### Computed defect formation energy, density of states near the Fermi level and maximum shift of a host atom for a set of point defects in crystals that contain sulfur

For 7 point defects in crystals that contain sulfur, the defect formation energy, density of states near the Fermi level and maximum shift of a host atom were determined by calculation. The method was r2SCAN+rVV10 and the code was the unnamed code.

```
crystal   crystal structure                                                      defect  defect formation energy (eV)  DOS within 0.4 eV of the Fermi level (states/eV per atom)  max. shift of a host atom (Å)
Ni3S4                 Fd-3m                  Ni vacancy (4-fold site), cell of 27 atoms                          1.53                                                       0.52                          0.042
TaWSe2S2               P3m1                                Ta vacancy, cell of 23 atoms                          4.57                                                       0.24                          0.158
NbW2MoS8              P-6m2                           S-on-W antisite, cell of 36 atoms                          6.41                                                       0.28                          0.184
Co5NiS8               F-43m  Ni-on-S antisite (next to 3 Co and 1 Ni), cell of 28 atoms                          3.73                                                       0.72                          0.255
TaMo3S8                Pmm2                            O interstitial, cell of 25 atoms                         −0.14                                                       0.21                          0.306
NbMoS4                P-6m2                  S vacancy (next to 3 Nb), cell of 23 atoms                          2.68                                                       0.23                          0.328
TaWMo2S8               Pmm2    W-on-S antisite (next to 1 Mo and 2 W), cell of 24 atoms                          5.14                                                       0.21                          0.339
```

Averaged over the 4 crystals that contain molybdenum, the density of states near the Fermi level is 0.23 states/eV per atom. For the other crystals the mean is 0.49 states/eV per atom. On the whole, the data show an inverse tendency, with a lower density of states near the Fermi level mostly found alongside a larger maximum shift of a host atom. One exception is the Ni-on-S antisite in Co5NiS8 relative to the Ta vacancy in TaWSe2S2. The maximum shift of a host atom is 0.255 Å for the Ni-on-S antisite in Co5NiS8 and 0.158 Å for the Ta vacancy in TaWSe2S2, but the density of states near the Fermi level of the Ni-on-S antisite in Co5NiS8, 0.72 states/eV per atom, is higher than the 0.24 states/eV per atom of the Ta vacancy in TaWSe2S2.

Energies are quoted for neutral defects, with the pure elements serving as the reference for exchanged atoms.